This table holds calculated maximum gap near the Fermi level and substitution energy for 11 point defects in crystals that contain oxygen. The method is PBEsol, and the program is the unnamed code.

| crystal | crystal structure | defect | max. gap near the Fermi level (eV) | substitution energy (eV) |
|---|---|---|---|---|
| MgWO4 | P2/c | Se-doped, cell of 24 atoms | 1.9 | 5.22 |
| ZrO2 | Pca2_1 | S-doped, cell of 24 atoms | 2.9 | 4.63 |
| Ge2SnO6 | C2 | Ta-doped, cell of 36 atoms | 2.6 | -3.40 |
| Mg2GeO4 | spinel | Ag-doped, cell of 56 atoms | 1.7 | 6.73 |
| In2Si2O7 | Fd-3m | Ge-doped, cell of 44 atoms | 1.8 | 3.02 |
| LiTaO3 | R3c | B-doped, cell of 40 atoms | 3.6 | 3.97 |
| HfW2O8 | P-3m1 | Mo-doped, cell of 33 atoms | 3.6 | 0.59 |
| InGaZnO4 | R3m | Nb-doped, cell of 28 atoms | 1.3 | -0.65 |
| Sr2NbAlO6 | Fm-3m | Ge-doped, cell of 40 atoms | 3.1 | 5.12 |
| CdSnO3 | R-3 | S-doped, cell of 40 atoms | 0.7 | 2.60 |
| CaMoO4 | I4_1/a | W-doped, cell of 48 atoms | 3.4 | -0.65 |

Knowing the substitution energy of a crystal in this table tells us little about its maximum gap near the Fermi level. Se-doped MgWO4 (substitution energy 5.22 eV) and Ge-doped Sr2NbAlO6 (substitution energy 5.12 eV) are nearly level in substitution energy. In maximum gap near the Fermi level they differ clearly, 1.9 eV against 3.1 eV. The substitution energy ranges from -3.40 eV for Ta-doped Ge2SnO6 up to 6.73 eV for Ag-doped Mg2GeO4.

The energies are for neutral defects, and the reference for added or removed atoms is the pure elements.